### Tabulated mean nearest-neighbour distance and density of states near the Fermi level for crystals that contain molybdenum

The following table gives the calculated mean nearest-neighbour distance and density of states near the Fermi level of 16 crystals that contain molybdenum. The calculations were carried out with PBEsol in Quantum ESPRESSO 7.5. It should be borne in mind that the mean atomic mass is determined by the chemical formula alone and was not calculated.

```
crystal	structure	mean atomic mass (u)	mean nearest-neighbour distance (Å)	DOS within 0.2 eV of the Fermi level (states/eV per atom)
Li2HfMoO4	P-6m2	44.04	2.070	0.64
W2Mo3	R-3m	131.11	2.687	0.78
Ti3MoCN	Imm2	44.26	2.025	0.48
MoB4	Immm	27.84	1.859	0.08
TaW5Mo2	I4/mmm	161.51	2.738	0.45
TiMo	P4/mmm	71.91	2.612	1.29
Zr2Ti2MoC5	R3m	43.42	2.203	0.26
HfMoSi	Ima2	100.84	2.596	0.56
Ta2Nb2Mo2C3	C2/m	86.18	2.136	0.37
AgMo3	P4/mmm	98.93	2.706	0.93
TaCo6Mo	P4/mmm	78.81	2.489	0.90
Ti2CuMo	P4/mmm	63.81	2.665	0.96
Ta2Mo5	I4/mmm	120.24	2.724	0.50
WMoGeC	P3m1	91.11	2.294	0.37
Ba2NiMoS6	Fm-3m	62.17	2.516	0.64
Nb2Mo3	I4/mmm	94.73	2.736	0.53
```

In general, a larger mean nearest-neighbour distance is accompanied by a higher mean atomic mass, although the relation is not strict. An exception is provided by Ti2CuMo and WMoGeC. The mean nearest-neighbour distance is larger for Ti2CuMo, at 2.665 Å compared with 2.294 Å, yet the mean atomic mass of Ti2CuMo is lower, at 63.81 u compared with 91.11 u. The values of the mean nearest-neighbour distance extend from 1.859 Å, obtained for MoB4, up to 2.738 Å, obtained for TaW5Mo2. Although TaW5Mo2 and AgMo3 hardly differ in the mean nearest-neighbour distance, at 2.738 Å and 2.706 Å, a clear difference is seen in the mean atomic mass, at 161.51 u and 98.93 u.